**Calculated minimum direct gap and formation energy of crystals that contain scandium**

For 10 crystals that contain scandium, minimum direct gap and formation energy were computed with CP2K 2026.2 at the PBE level and are collected below.

```
crystal     structure  minimum direct gap (eV)  formation energy (eV/atom)
Y2ScInN4         R-3m                    1.519                     -1.2896
Sc2TaNbO8          P2                    3.604                     -3.1631
Ca2ScNbO6        Pmm2                    2.647                     -3.0148
KScZr2O6       P4/mmm                    1.975                     -2.8577
ScAlInN3         Imm2                    1.812                     -0.8052
La2YScO6           Pm                    3.579                     -3.3943
LaSc2BiO6       I-42m                    2.064                     -2.7909
Cs2ScAgCl6      Fm-3m                    3.349                     -1.8805
Sc2ZrPbO6      P4/mmm                    1.202                     -2.5289
ScAlO3            R-3                    4.476                     -3.2258
```

- A larger minimum direct gap mostly goes with a lower formation energy, though not in every case.
- An exception is Cs2ScAgCl6, whose minimum direct gap of 3.349 eV exceeds that of KScZr2O6 (1.975 eV), yet whose formation energy (-1.8805 eV/atom) is higher than that of KScZr2O6 (-2.8577 eV/atom).
- On average, formation energy is -2.9965 eV/atom for the 7 crystals that contain oxygen and -1.3251 eV/atom for the rest.
- Across the set, formation energy spans -3.3943 eV/atom (La2YScO6) to -0.8052 eV/atom (ScAlInN3).